## Calculated minimum direct gap and surface energy for a set of films that contain nickel

Below are 6 films that contain nickel with their minimum direct gap and surface energy. The values were calculated with r2SCAN+rVV10, using the unnamed code.

| crystal | crystal structure | film | minimum direct gap (eV) | surface energy (J/m²) |
|---|---|---|---|---|
| BaNiF6(11-20) | R-3m | 3.7 Å | 2.169 | 0.4 |
| SrNiO3(10-10) | P6_3mc | 4.6 Å | 1.827 | 0.9 |
| MgNiO3(0001) | R-3 | 18.0 Å | 1.200 | 1.2 |
| Y2ZnNiO6(11-20) | R-3 | 8.1 Å | 0.729 | 1.6 |
| LaNiBi(110) | half-Heusler | 4.7 Å | 0.691 | 1.0 |
| TiNiGe(110) | half-Heusler | 7.9 Å | 0.227 | 2.6 |

As a tendency, a larger minimum direct gap goes with a lower surface energy. Not every pair follows the tendency. MgNiO3(0001) has a larger minimum direct gap than LaNiBi(110) (1.200 eV against 0.691 eV), yet its surface energy of 1.2 J/m² is higher than the 1.0 J/m² of LaNiBi(110). Of the crystals in the table, TiNiGe(110) has the highest surface energy, 2.6 J/m², and BaNiF6(11-20) the lowest surface energy, 0.4 J/m².